For this report, the volume per atom and density of 13 crystals of two elements were calculated with PET-OMAD-S using UPET, and the results are collected in the following table. While the other values come from the calculations, the mean atomic mass is fixed by the formula of each crystal.

\begin{tabular}{lrrr}
\hline
crystal & mean atomic mass (u) & volume per atom (Å³) & density (g/cm³) \\
\hline
MoSi2 (I4/mmm) & 50.71 & 13.3 & 6.34 \\
Pd8Mo (I4/mmm) & 105.26 & 14.5 & 12.04 \\
OsP4 (P2\_1/c) & 62.83 & 15.3 & 6.83 \\
PdSi (NiAs type) & 67.25 & 15.4 & 7.26 \\
Ta2P3 (Pnma) & 90.96 & 15.5 & 9.73 \\
Nb3V (Fm-3m) & 82.42 & 16.4 & 8.32 \\
Ga9Pb (C2) & 83.47 & 19.4 & 7.15 \\
In3Pt2 (P-3m1) & 146.92 & 19.8 & 12.30 \\
Mg3Cd (P6\_3/mmc) & 46.33 & 21.2 & 3.64 \\
SbP (R3m) & 76.37 & 22.2 & 5.71 \\
LaCd4 (I4/mmm) & 117.71 & 24.9 & 7.85 \\
Na5Mg (P-62m) & 23.21 & 33.0 & 1.17 \\
PbSe (zinc blende) & 143.09 & 38.7 & 6.14 \\
\hline
\end{tabular}

Crystals with a higher mean atomic mass tend to have a higher density as well, although this is a general tendency and not a strict rule. PbSe does not follow this trend, however: its mean atomic mass is higher than that of Nb3V (143.09 u against 82.42 u), yet its density, 6.14 g/cm³, is lower than the 8.32 g/cm³ of Nb3V. The reason PbSe is less dense than Nb3V, despite its heavier atoms, lies entirely in the space they occupy. The volume per atom of PbSe is 38.7 Å³, compared with 16.4 Å³ for Nb3V, and because density equals mean atomic mass divided by volume per atom, this outweighs the difference in mass.